Calculations with r2SCAN in VASP give the band gaps of 9 crystals that contain zinc, collected in the table. The structures used here were obtained from an earlier relaxation with PBE. Unlike the other columns, the mean atomic mass comes directly from the formula, not from the calculations.

\begin{tabular}{lrrr}
\hline
crystal & structure & mean atomic mass (u) & band gap (eV) \\
\hline
Zn3SiO5 & P4/nmm & 33.80 & 2.277 \\
MgZn3O4 & Pm & 35.56 & 1.710 \\
ZnAl2P2I2 & Fmm2 & 62.16 & 1.558 \\
Zn2Ga2O5 & P6\_3/mmc & 38.91 & 1.472 \\
MnZn4S5 & P3m1 & 47.68 & 1.289 \\
MgZn2N2 & P-3m1 & 36.62 & 0.558 \\
ZnGeSnO4 & Pmma & 45.82 & 0.273 \\
ScZnTlC2 & P-4m2 & 67.75 & 0.000 \\
ZnSiBiP & R3m & 83.35 & 0.000 \\
\hline
\end{tabular}

The 4 crystals that contain oxygen have a mean band gap of 1.433 eV, the others one of 0.681 eV. A larger band gap mostly goes with a lower mean atomic mass. The trend does not hold for ZnAl2P2I2 and MgZn2N2. Although the band gap of ZnAl2P2I2 is larger (1.558 eV versus 0.558 eV), its mean atomic mass, 62.16 u, is higher than that of MgZn2N2, 36.62 u.